Crystals that contain molybdenum and their computed Young's modulus, density, mean nearest-neighbour distance and transverse speed of sound

Here we have 11 crystals that contain molybdenum. Their Young's modulus, density, mean nearest-neighbour distance and transverse speed of sound were computed with PET-OMAD-S, using UPET.

```
crystal              Young's modulus (GPa)  density (g/cm³)  mean nearest-neighbour distance (Å)  transverse speed of sound (km/s)
MoAs (I4_1md)                        184.0             8.94                               2.5364                             2.774
Zr2MoN3 (P-3m1)                      217.5             8.00                               2.2156                             3.158
NbMo3 (R-3m)                         218.0            10.00                               2.7359                             2.847
Zr2WMoSi4Ge4 (Pmm2)                  225.5             7.77                               2.7196                             3.407
HfMoN (P3m1)                         243.6            11.95                               2.1479                             2.775
TaVMoP3 (P-6)                        302.3             8.24                               2.4159                             3.839
WMoSi2Ge2 (Cmmm)                     354.1             9.45                               2.6264                             3.958
NbMo2B6 (R-3m)                       419.6             7.35                               1.9588                             4.793
TaMo2B6 (R-3m)                       432.3             9.21                               1.9603                             4.335
VMo2B6 (R-3m)                        447.9             6.82                               1.9319                             5.238
V2MoB6 (R-3m)                        453.7             6.06                               1.9146                             5.561
```

As a rule, crystals with a higher transverse speed of sound here also have a higher Young's modulus, though not every pair follows it. Look at Zr2MoN3 and HfMoN to see that the rule is not strict: Zr2MoN3 has a higher transverse speed of sound (3.158 km/s against 2.775 km/s), but a lower Young's modulus (217.5 GPa against 243.6 GPa). At one end of the transverse speed of sound range we find V2MoB6 with 5.561 km/s, and at the other end MoAs with 2.774 km/s.